Effective electron masses across crystals of space group Pmm2

The table lists the effective electron masses of 7 crystals of space group Pmm2, calculated with PBE in CP2K 2026.2. The calculations start from structures already relaxed with PBEsol. The formula alone fixes the mean atomic mass, so it is not a calculated result.

| crystal | electron mass (mₑ) | mean atomic mass (u) |
|---|---|---|
| NbPb2BiO6 | 0.58 | 81.23 |
| BaCaHf2O6 | 0.66 | 63.04 |
| BaCaZr2O6 | 0.71 | 45.59 |
| ZrHfTi2O8 | 0.72 | 41.12 |
| K2NbSbO6 | 0.23 | 38.89 |
| KLaTi2O6 | 0.59 | 36.97 |
| BaCaTi2O6 | 0.68 | 36.91 |

The effective electron mass peaks at 0.72 mₑ for ZrHfTi2O8 and bottoms out at 0.23 mₑ for K2NbSbO6. Across these crystals, the mean atomic mass does not follow the effective electron mass in any clear way. The effective electron mass does not change in one direction along BaCaTi2O6 0.68 mₑ, BaCaZr2O6 0.71 mₑ, BaCaHf2O6 0.66 mₑ, even though only one element descends its group.